Calculations with PET-OMat-S, run in UPET, supply the formation energy and mean nearest-neighbour distance of the 10 crystals that contain zirconium in the table. The formula alone determines the mean atomic mass, so this column is not a calculated result.

\begin{tabular}{lrrrr}
\hline
crystal & structure & formation energy (eV/atom) & mean atomic mass (u) & mean nearest-neighbour distance (Å) \\
\hline
ZrNi4As2 & P4\_2/mnm & -0.5498 & 68 & 2.42 \\
ZrHfSe4 & Cmmm & -1.1888 & 98 & 2.64 \\
ZrMnSi2 & Pmn2\_1 & -0.5718 & 51 & 2.48 \\
ZrWSn2S8 & C2/m & -0.6608 & 64 & 2.49 \\
Zr2SnC & P6\_3/mmc & -0.8429 & 78 & 2.51 \\
ZrNiGe2 & Pmc2\_1 & -0.3445 & 74 & 2.51 \\
ZrNb2N3 & P4/mmm & -1.2166 & 53 & 2.21 \\
BaZrS3 & P3m1 & -1.5909 & 65 & 2.69 \\
ZrHf3Pt4Ge4 & P-43m & -0.9818 & 141 & 2.67 \\
Zr3HfNb2C3N3 & Pm & -1.2600 & 60 & 2.26 \\
\hline
\end{tabular}

On the whole, the mean atomic mass grows with the mean nearest-neighbour distance: where the mean nearest-neighbour distance is larger, the mean atomic mass is mostly higher too. One exception involves BaZrS3 and Zr2SnC. Although BaZrS3 has the larger mean nearest-neighbour distance, with 2.69 Å against 2.51 Å, its mean atomic mass of 65 u is lower than that of Zr2SnC, 78 u. At the top of the range in mean nearest-neighbour distance stands BaZrS3 with 2.69 Å. At the bottom stands ZrNb2N3 with 2.21 Å.